# Screening crystals of three elements by maximum zone-centre phonon frequency without LO shift, minimum optical phonon frequency and effective electron mass

This screening covered 8 crystals of three elements. Their maximum zone-centre phonon frequency without LO shift, minimum optical phonon frequency and effective electron mass were computed with revPBE in SIESTA and are collected in the table. The mean atomic mass is not a calculated result. It follows directly from the chemical formula.

| crystal | max. phonon at Γ, no LO shift (cm⁻¹) | mean atomic mass (u) | min. optical phonon at Γ (cm⁻¹) | electron mass (mₑ) |
|---|---|---|---|---|
| Zr2HfO6 (C2) | 918 | 51 | 19.1 | 0.607 |
| Cd2SeS (Pmn2_1) | 256 | 84 | 41.1 | 0.096 |
| Hf2SN2 (P6_3/mmc) | 614 | 83 | 44.9 | 0.451 |
| YIn2N3 (P-3m1) | 536 | 60 | 91.2 | 0.100 |
| HfGeO4 (Cmmm) | 755 | 53 | 123.5 | 0.295 |
| ScInN2 (R-3m) | 555 | 47 | 124.7 | 0.206 |
| ScGaO3 (R32) | 617 | 33 | 157.0 | 0.414 |
| InBN2 (P-4m2) | 865 | 38 | 239.1 | 0.152 |

At the two ends of the minimum optical phonon frequency range stand InBN2, at the top with 239.1 cm⁻¹, and Zr2HfO6, at the bottom with 19.1 cm⁻¹. Where the minimum optical phonon frequency is higher, the mean atomic mass is usually lower. The trend has exceptions. Hf2SN2 has a higher minimum optical phonon frequency than Zr2HfO6 (44.9 cm⁻¹ against 19.1 cm⁻¹), yet its mean atomic mass, 83 u, is higher than that of Zr2HfO6, 51 u. Averaged over the 3 crystals that contain indium, the minimum optical phonon frequency is 151.7 cm⁻¹. For the remaining crystals the mean is 77.1 cm⁻¹.